### Summary of mean nearest-neighbour distance and density for crystals that contain palladium

This memo collects calculated mean nearest-neighbour distance and density for 9 crystals that contain palladium. The calculations were run with rSCAN in VASP. The mean atomic mass column follows from the chemical formula and does not depend on the calculations.

```
crystal	mean nearest-neighbour distance (Å)	density (g/cm³)	mean atomic mass (u)
MnPd2Sb (Heusler)	2.7866	9.708	97.38
TiPdTe4 (P-3m1)	2.7393	6.660	110.78
CrFePdPt (Pmm2)	2.6835	11.971	102.34
CoPd (P4/mmm)	2.6418	10.477	82.68
PdTe (wurtzite)	2.5957	7.363	117.01
PdMoGe (P4/nmm)	2.5835	9.611	91.67
GaPd2 (P-62m)	2.5763	10.630	94.19
Pd2Si (P6_3/mmc)	2.5322	9.426	80.31
PdP2 (Pa-3)	2.2487	5.920	56.12
```

Of the crystals in the table, MnPd2Sb has the largest mean nearest-neighbour distance, at 2.7866 Å, and PdP2 has the smallest, at 2.2487 Å. In most cases, a larger mean nearest-neighbour distance goes together with a higher mean atomic mass.

Comparing MnPd2Sb with PdTe shows an exception. The mean nearest-neighbour distance of MnPd2Sb is larger (2.7866 Å against 2.5957 Å), while its mean atomic mass is lower (97.38 u against 117.01 u). The mean nearest-neighbour distance of PdTe (2.5957 Å) is close to that of PdMoGe (2.5835 Å), but the mean atomic mass is clearly different, at 117.01 u against 91.67 u.